### Table of volume per atom and density for crystals of 5 elements

Here we look at 9 crystals of 5 elements. Their volume per atom and density were calculated in the unnamed code with HSE06+D3(BJ), and the table below shows the results. Only the mean atomic mass stands apart here, as it is obtained from the formula and not from the calculations.

\begin{tabular}{lrrrr}
\hline
crystal & structure & volume per atom (Å³) & density (g/cm³) & mean atomic mass (u) \\
\hline
As2H2C9S2Cl2 & P-1 & 15.63 & 2.468 & 23.2 \\
TeH2C6S2I2 & P-1 & 19.13 & 3.470 & 40.0 \\
CuH12C4I2N20 & P4nc & 12.18 & 2.299 & 16.9 \\
H3C4S2NO & P-1 & 12.33 & 1.777 & 13.2 \\
CuH12C4N20Cl2 & P4nc & 10.07 & 2.007 & 12.2 \\
H5C9SClO & P-1 & 11.14 & 1.724 & 11.6 \\
CuH12C4Br2N20 & P4nc & 10.73 & 2.236 & 14.5 \\
PH2C8SF3 & P-1 & 12.47 & 1.936 & 14.5 \\
CuH12C4N20F2 & P4nc & 9.06 & 2.077 & 11.3 \\
\hline
\end{tabular}

There is a general tendency in the table for the density to increase as the mean atomic mass increases. Contrary to this tendency, H3C4S2NO has a higher mean atomic mass than CuH12C4N20F2 (13.2 u against 11.3 u), while its density is lower (1.777 g/cm³ against 2.077 g/cm³). Each atom of H3C4S2NO occupies 12.33 Å³, compared with 9.06 Å³ for CuH12C4N20F2. Because density is the mean atomic mass divided by this volume, the more spacious structure makes H3C4S2NO the less dense crystal even though its atoms are heavier.